Density and volume per atom of crystals that contain tellurium

Below are the density and volume per atom of 10 crystals that contain tellurium. All values were calculated with PBE+D3(BJ), using VASP.

```
crystal  structure  density (g/cm³)  volume per atom (Å³)
MgTe      wurtzite             3.83                  33.0
BaTe     rock salt             5.14                  42.8
GaGeTe      P6_3mc             5.43                  27.5
As2Te     P6_3/mmc             5.64                  27.2
AgInTe2      I-42d             5.93                  33.5
SnTe     rock salt             6.52                  31.4
SnTe3        Fm-3m             7.98                  26.1
BiTe          R-3m             8.73                  32.0
NbTe       WC type             8.78                  20.9
TaIrTe4     Pmn2_1             9.69                  25.2
```

In the table, BaTe has the largest volume per atom, at 42.8 Å³, and NbTe has the smallest volume per atom, at 20.9 Å³. In most cases, a crystal whose volume per atom is larger has a lower density. BiTe and As2Te run against this tendency. BiTe has the larger volume per atom, 32.0 Å³ against 27.2 Å³, but its density, 8.73 g/cm³, is higher than the 5.64 g/cm³ of As2Te. BiTe takes more room per atom than As2Te and is nevertheless denser. Its atoms are heavier on average, 168 u compared with 92 u, and since density is mean atomic mass over volume per atom, this is what makes BiTe the denser crystal.